Point defects in crystals that contain germanium, with calculated outward shift of the neighbours and maximum shift of a host atom

The following values of outward shift of the neighbours and maximum shift of a host atom were obtained by calculation for 12 point defects in crystals that contain germanium. All calculations used PET-MAD-S 1.6 as implemented in UPET 0.3.1.

\begin{tabular}{lrrrr}
\hline
crystal & crystal structure & defect & mean outward shift of neighbours (Å) & max. shift of a host atom (Å) \\
\hline
GeSn & P3m1 & Ge vacancy (next to 3 Ge and 1 Sn), cell of 31 atoms & -0.530 & 2.1 \\
Si7Ge3 & R3m & Si vacancy (site 4 of 7), cell of 39 atoms & -0.518 & 1.5 \\
Ge & Ia-3 & Ge vacancy, cell of 31 atoms & -0.408 & 1.2 \\
Si5Ge4C & Imm2 & C-on-Si antisite (next to 2 C), cell of 30 atoms & 0.232 & 0.6 \\
Si3Ge4Sn & Amm2 & Sn vacancy, cell of 31 atoms & -0.415 & 0.6 \\
Si6GeSn & P-42m & Ge vacancy, cell of 31 atoms & -0.300 & 0.5 \\
Si4Ge2SnC3 & P3m1 & Ge vacancy (4-fold site), cell of 29 atoms & -0.347 & 0.4 \\
Si2GeC & P6\_3mc & Ge-on-C antisite, cell of 32 atoms & 0.272 & 0.4 \\
TaGe2 & P6\_222 & Ge vacancy, cell of 26 atoms & -0.062 & 0.3 \\
Si5Ge2SnC4 & Cm & Sn-on-Si antisite (site 1 of 5), cell of 24 atoms & 0.185 & 0.2 \\
Ba2SiGe & Amm2 & Ge-on-Si antisite, cell of 28 atoms & 0.048 & 0.1 \\
Si3Ge2C & P3m1 & Ge-on-Si antisite (next to 4 Ge), cell of 24 atoms & 0.035 & 0.0 \\
\hline
\end{tabular}

The data indicate that a smaller outward shift of the neighbours is usually found alongside a larger maximum shift of a host atom. An exception is found in the C-on-Si antisite in Si5Ge4C and the Ge vacancy in TaGe2: the maximum shift of a host atom of the C-on-Si antisite in Si5Ge4C is larger (0.6 Å against 0.3 Å), but its outward shift of the neighbours of 0.232 Å is larger than the −0.062 Å of the Ge vacancy in TaGe2. The 5 crystals that contain carbon have a mean outward shift of the neighbours of 0.075 Å. The others have a mean of −0.312 Å.